Calculated values of gap between filled and empty levels and maximum atomic spin moment for point defects in crystals that contain zinc

Using HSE06 in the unnamed code, we calculate the gap between filled and empty levels and maximum atomic spin moment for each of 11 point defects in crystals that contain zinc. The table shows the values.

| crystal | crystal structure | defect | gap between filled and empty levels (eV) | max. spin moment of an atom (μB) |
|---|---|---|---|---|
| ZnTe | zinc blende | Ir-doped, cell of 32 atoms | 1.1 | 1.6 |
| InGaZnO4 | R3m | Li-doped, cell of 28 atoms | 1.9 | 0.6 |
| ZnAg2SnS4 | I-42m | V-doped, cell of 32 atoms | 1.4 | 1.1 |
| Cu2ZnSnS4 | I-4 | Ni-doped, cell of 32 atoms | 0.0 | 1.3 |
| KZn2BBr2O3 | R32 | As-doped, cell of 36 atoms | 1.8 | 0.3 |
| ZnAg2I4 | Pmn2_1 | Ga-doped, cell of 28 atoms | 0.8 | 0.3 |
| ZnS | P6_3mc | Sb-doped, cell of 36 atoms | 1.4 | 0.4 |
| ZnAl2O4 | spinel | Co-doped, cell of 28 atoms | 4.9 | 2.6 |
| ZnN6 | C2 | N vacancy (site 8 of 8), cell of 41 atoms | 2.4 | 0.2 |
| ZnAg2SiO4 | Pc | As-doped, cell of 32 atoms | 0.9 | 0.3 |
| ZnCu2GeS4 | I-42m | 5% Cl | 1.0 | 0.2 |

Co-doped ZnAl2O4 has the largest gap between filled and empty levels in the table, 4.9 eV, and Ni-doped Cu2ZnSnS4 has the smallest gap between filled and empty levels, 0.0 eV. Sorting by gap between filled and empty levels leaves the maximum atomic spin moment without a clear pattern. Among the crystals that contain oxygen, 4 in all, the mean gap between filled and empty levels is 2.4 eV. For the rest it is 1.2 eV.